The Fermi velocity and volume per atom of the 12 crystals with the Heusler structure in the following table are calculated values, obtained with PBE as implemented in GPAW.

| crystal | mean Fermi velocity (×10⁵ m/s) | volume per atom (Å³) |
|---|---|---|
| CoCu2Ru | 2.56 | 12.488 |
| TaAgRu2 | 2.87 | 15.656 |
| Mn2FeIr | 3.22 | 12.732 |
| AlCu2Ru | 3.67 | 13.092 |
| MnGaNi2 | 4.26 | 12.255 |
| TaV2W | 4.63 | 15.276 |
| ScInNi2 | 4.88 | 15.420 |
| AlGaNi2 | 7.02 | 12.284 |
| LiPd2Sb | 7.75 | 16.179 |
| LuInAu2 | 9.02 | 20.824 |
| LiAlAg2 | 12.02 | 15.992 |
| ZnIn2Ag | 13.85 | 21.791 |

The volume per atom and the Fermi velocity tend to rise together: where the volume per atom is larger, the Fermi velocity is mostly higher too. TaAgRu2 and AlGaNi2 go against this: TaAgRu2 has the larger volume per atom of the two (15.656 Å³ against 12.284 Å³), yet its Fermi velocity is lower (2.87 ×10⁵ m/s against 7.02 ×10⁵ m/s). The densities here are likely slightly too low, as PBE usually gives volumes slightly larger than measured.